Mean nearest-neighbour distances of crystals that contain germanium

Calculations with r2SCAN in GPAW were carried out for 15 crystals that contain germanium. The table lists the resulting mean nearest-neighbour distances. The mean atomic mass column was taken from the formula, not from the calculations.

```
crystal,mean nearest-neighbour distance (Å),mean atomic mass (u)
Si4GeSnC6 (Cm),1.91,31
Si3GeSn2N8 (Pm),1.79,36
CaBe2Ge2 (P4/nmm),2.49,41
Ge5C3 (P3m1),2.00,50
Ba2GeO4 (I4/mmm),2.16,59
GeSn3C4 (P-43m),2.08,60
SiGe3 (Imm2),2.41,61
SiGe6Sn (P3m1),2.46,73
CaGe2Sn (P4/mmm),3.13,76
Mg2AuGe (F-43m),2.89,80
Ni3PtGe4 (Pmc2_1),2.36,83
Hg2GeSnP4 (I-4),2.43,90
MgAu2GeSe4 (I-42m),2.48,101
Ge2SnPb (R3m),2.67,118
Au3Ge (Fm-3m),2.86,166
```

The upper end of the mean nearest-neighbour distance range was 3.13 Å, for CaGe2Sn. The lower end was 1.79 Å, for Si3GeSn2N8. In most cases, the crystals with the larger mean nearest-neighbour distance also showed the higher mean atomic mass. Against the tendency, CaBe2Ge2 shows a larger mean nearest-neighbour distance than Ni3PtGe4 (2.49 Å vs. 2.36 Å), while its mean atomic mass is lower (41 u vs. 83 u). Another departure from the tendency was recorded for CaGe2Sn against MgAu2GeSe4. Although CaGe2Sn had the larger mean nearest-neighbour distance of the two (3.13 Å versus 2.48 Å), its mean atomic mass was lower than that of MgAu2GeSe4 (76 u versus 101 u). CaBe2Ge2 and MgAu2GeSe4 had nearly the same mean nearest-neighbour distance (2.49 Å and 2.48 Å) but clearly different mean atomic mass: 41 u against 101 u.